The table we put together listed the maximum atomic spin moment, distance to the site's neighbours and gap between filled and empty levels of 13 point defects in crystals that contain silicon, all calculated with HSE06 in the unnamed plane-wave code.

<table>
<tr><th>crystal</th><th>crystal structure</th><th>defect</th><th>max. spin moment of an atom (μB)</th><th>mean distance to neighbours (Å)</th><th>gap between filled and empty levels (eV)</th></tr>
<tr><td>SiS2</td><td>I-42d</td><td>Ga-doped, cell of 24 atoms</td><td>0.1</td><td>2.2795</td><td>0.051</td></tr>
<tr><td>MgSiN2</td><td>Pna2_1</td><td>Se-doped, cell of 32 atoms</td><td>0.1</td><td>2.3082</td><td>1.468</td></tr>
<tr><td>ZnCu2SiS4</td><td>Pmn2_1</td><td>Sb-doped, cell of 32 atoms</td><td>0.2</td><td>2.4919</td><td>0.669</td></tr>
<tr><td>HfSiO4</td><td>I4_1/amd</td><td>Ba-doped, cell of 48 atoms</td><td>0.2</td><td>2.4607</td><td>0.682</td></tr>
<tr><td>Y2Si2O7</td><td>P2_1/m</td><td>Bi-doped, cell of 44 atoms</td><td>0.2</td><td>2.0698</td><td>1.897</td></tr>
<tr><td>Si3N4</td><td>P31c</td><td>Ag-doped, cell of 56 atoms</td><td>0.3</td><td>2.0347</td><td>1.305</td></tr>
<tr><td>CdSiSnO5</td><td>C2/c</td><td>Al-doped, cell of 32 atoms</td><td>0.4</td><td>1.7520</td><td>1.270</td></tr>
<tr><td>Si2N2O</td><td>Cmc2_1</td><td>Cd-doped, cell of 40 atoms</td><td>0.6</td><td>2.1197</td><td>1.116</td></tr>
<tr><td>SiN2</td><td>Pa-3</td><td>Co-doped, cell of 48 atoms</td><td>1.0</td><td>1.9117</td><td>2.004</td></tr>
<tr><td>ZrSiO4</td><td>I4_1/amd</td><td>Cr-doped, cell of 48 atoms</td><td>1.6</td><td>1.7333</td><td>3.695</td></tr>
<tr><td>In2Si2O7</td><td>C2/m</td><td>Fe-doped, cell of 44 atoms</td><td>3.2</td><td>1.7932</td><td>2.351</td></tr>
<tr><td>SiO2</td><td>P3_221</td><td>Fe-doped, cell of 27 atoms</td><td>3.2</td><td>1.7510</td><td>2.300</td></tr>
<tr><td>CdSiP2</td><td>I-42d</td><td>Fe-doped, cell of 40 atoms</td><td>3.5</td><td>2.4413</td><td>1.828</td></tr>
</table>

We saw gap between filled and empty levels run against distance to the site's neighbours in the main, so that a larger distance to the site's neighbours usually went with a smaller gap between filled and empty levels. An exception we marked was Bi-doped Y2Si2O7. Its distance to the site's neighbours of 2.0698 Å was larger than the 1.7520 Å of Al-doped CdSiSnO5, but its gap between filled and empty levels of 1.897 eV came out larger than the 1.270 eV of Al-doped CdSiSnO5. Looking down the gap between filled and empty levels column, Cr-doped ZrSiO4 came out on top with 3.695 eV, while Ga-doped SiS2 was at the other end with 0.051 eV. Al-doped CdSiSnO5 had a distance to the site's neighbours of 1.7520 Å and Cr-doped ZrSiO4 one of 1.7333 Å, nearly equal, yet the gap between filled and empty levels of Al-doped CdSiSnO5 was 1.270 eV and that of Cr-doped ZrSiO4 was 3.695 eV.